For 9 crystals that contain sulfur the effective hole mass, band gap and effective electron mass were computed with LDA, using GPAW, and the results are listed below. Before these calculations, the structures had been relaxed with a different method, PBE.

```
crystal           hole mass (mₑ)  band gap (eV)  electron mass (mₑ)
Sr3Se2S (P-6m2)              0.9           2.07                0.63
ZnBe3Se3S (R3m)              0.4           2.49                0.42
MgS (P6_3mc)                 0.7           3.11                0.25
Mg2TeS (P-4m2)               0.6           1.49                0.22
Mg6TeSe4S (P3m1)             0.5           1.29                0.19
CdPbTeS (R3m)                0.7           0.60                0.16
ZnS (P6_3mc)                 0.4           1.81                0.15
Ga4Te5S (P1)                 0.6           0.41                0.13
ZnCd4HgS6 (Cm)               0.2           0.55                0.07
```

- Crystals with a larger band gap tend to have a larger effective electron mass as well, though this is a tendency rather than a strict rule.
- An example that does not fit is MgS against Sr3Se2S: 3.11 eV against 2.07 eV in band gap, but 0.25 mₑ against 0.63 mₑ in effective electron mass, so the effective electron mass of MgS is smaller.
- A similar case is ZnS against Mg6TeSe4S. The band gap of ZnS is larger (1.81 eV versus 1.29 eV), but its effective electron mass of 0.15 mₑ is smaller than the 0.19 mₑ of Mg6TeSe4S.
- Among the crystals, 4 contain tellurium. Their average band gap is 0.95 eV, against 2.01 eV for the rest of the table.